The table below lists the Poisson's ratio and longitudinal speed of sound of 13 crystals that contain potassium, all calculated with PET-OMAD-S in UPET 0.3.1.

```
crystal	structure	Poisson's ratio	longitudinal speed of sound (km/s)
KNa2	P6_3/mmc	0.3779	2.876
K2InAgCl6	Fm-3m	0.3633	3.759
K2TiAs2	Ibam	0.3192	3.452
K3AgCl4	Pm-3m	0.3181	3.857
Cs3KI2Cl2	I4/mmm	0.3121	2.481
KLiZnTe2	I-4m2	0.2935	2.890
K8Se3S	Pm-3m	0.2931	3.591
K2ICl	P4/mmm	0.2879	3.044
K8Te3Se	Pm-3m	0.2878	3.111
KAuTe	P6_3/mmc	0.2811	2.783
CsKS2	P-62m	0.2778	3.240
K2Te	antifluorite	0.2773	2.896
K2As4S7	C2/c	0.2741	3.245
```

KNa2 has the highest Poisson's ratio in the table, 0.3779, and K2As4S7 the lowest Poisson's ratio, 0.2741. Comparing Poisson's ratio with longitudinal speed of sound across the table reveals no clear pattern. KLiZnTe2 and K8Se3S have nearly the same Poisson's ratio, 0.2935 and 0.2931, but clearly different longitudinal speed of sound, 2.890 km/s and 3.591 km/s. The 3 crystals that contain sulfur have a mean Poisson's ratio of 0.2817, the others one of 0.3118.